Calculations with MACE-MPA-0 in MACE 0.3.16 give the density and mean nearest-neighbour distance of the 8 crystals that contain aluminium listed below. The column of mean atomic masses is derived from the formulas rather than computed.

| crystal | structure | density (g/cm³) | mean atomic mass (u) | mean nearest-neighbour distance (Å) |
|---|---|---|---|---|
| TiNbAlRu | F-43m | 6.952 | 67.21 | 2.75 |
| TaAl5Rh4 | P4/mmm | 8.547 | 72.75 | 2.61 |
| AlGa3Sb2As2 | R3m | 4.879 | 78.69 | 2.55 |
| AlCo2Ir | Immm | 11.201 | 84.27 | 2.50 |
| AlGa2InAs4 | Pm | 4.803 | 72.62 | 2.50 |
| AlGa7Sb6N2 | R3m | 5.270 | 79.60 | 2.41 |
| AlCl3 | ReO3 type | 2.139 | 33.33 | 2.35 |
| AlGaO3 | Pmn2_1 | 3.224 | 28.94 | 1.76 |

Of all entries, AlCo2Ir shows the highest density and AlCl3 the lowest density. The mean atomic mass and the density tend to rise together: a higher mean atomic mass usually comes with a higher density. AlGa3Sb2As2 and TiNbAlRu go against the tendency. With 78.69 u against 67.21 u, the mean atomic mass of AlGa3Sb2As2 is higher, while its density, 4.879 g/cm³, is lower than that of TiNbAlRu, 6.952 g/cm³. AlGa3Sb2As2 is less dense than TiNbAlRu although its atoms are heavier. The reason is volume: each atom of AlGa3Sb2As2 takes up 26.78 Å³, against 16.05 Å³ for TiNbAlRu. Density is mean atomic mass over volume per atom, so the extra room outweighs the extra mass.